Below you find the degree of spin polarisation near the Fermi level and volume per atom for 8 crystals that contain phosphorus. The numbers are calculated values. We used r2SCAN in VASP 6.6.1. No calculation is behind the mean atomic mass. You can read it off the formula.

\begin{tabular}{lrrr}
\hline
crystal & degree of spin polarisation (\%) & mean atomic mass (u) & volume per atom (Å³) \\
\hline
VNiP (half-Heusler) & 88.81 & 46.87 & 13.303 \\
MnFeP (P-62m) & 17.44 & 47.25 & 11.517 \\
MnP (NiAs type) & 32.75 & 42.96 & 14.019 \\
MgCoPI (Pmm2) & 50.86 & 60.28 & 25.769 \\
GdP (rock salt) & 75.35 & 94.11 & 23.662 \\
TmP (rock salt) & 91.57 & 99.95 & 22.110 \\
DyP (rock salt) & 97.41 & 96.74 & 22.760 \\
Ba2VPN4 (P4mm) & 39.85 & 51.58 & 15.125 \\
\hline
\end{tabular}

Crystals with a higher degree of spin polarisation near the Fermi level tend to have a higher mean atomic mass as well. VNiP and MgCoPI break the pattern. VNiP has the higher degree of spin polarisation near the Fermi level, at 88.81 % against 50.86 %. Its mean atomic mass, 46.87 u, is lower than the 60.28 u of MgCoPI. Of all crystals here, DyP has the highest degree of spin polarisation near the Fermi level: 97.41 %. MnFeP has the lowest degree of spin polarisation near the Fermi level: 17.44 %.